**Computed formation energy, mean nearest-neighbour distance and median optical transition energy for a set of crystals that contain silicon**

The following table summarises calculated formation energy, mean nearest-neighbour distance and median optical transition energy for 6 crystals that contain silicon, obtained with r2SCAN+D3(BJ) in VASP. Of the quantities in the table, the mean atomic mass is the one that follows from the formula rather than from a calculation.

```
crystal            formation energy (eV/atom)  mean nearest-neighbour distance (Å)  mean atomic mass (u)  median optical transition energy (eV)
SiSbTe3 (R-3)                           -0.13                                2.593                   107                                  2.682
SiSbTe2S (P1)                           -0.24                                2.425                    87                                  2.986
Si2Sb2Te3S3 (P1)                        -0.30                                2.375                    78                                  3.209
Si2Sb2TeS5 (P1)                         -0.43                                2.280                    59                                  3.794
SiSbS3 (R-3)                            -0.50                                2.265                    49                                  4.151
SiSe2 (CdI2 type)                       -0.39                                2.460                    62                                  5.488
```

The median optical transition energy ranges from 2.682 eV for SiSbTe3 to 5.488 eV for SiSe2. The median optical transition energy and the formation energy broadly move in opposite directions. Where the median optical transition energy is higher, the formation energy is usually lower. Comparing SiSe2 with Si2Sb2TeS5 shows a departure from the tendency: SiSe2 has the higher median optical transition energy (5.488 eV versus 3.794 eV) but the higher formation energy (-0.39 eV/atom versus -0.43 eV/atom).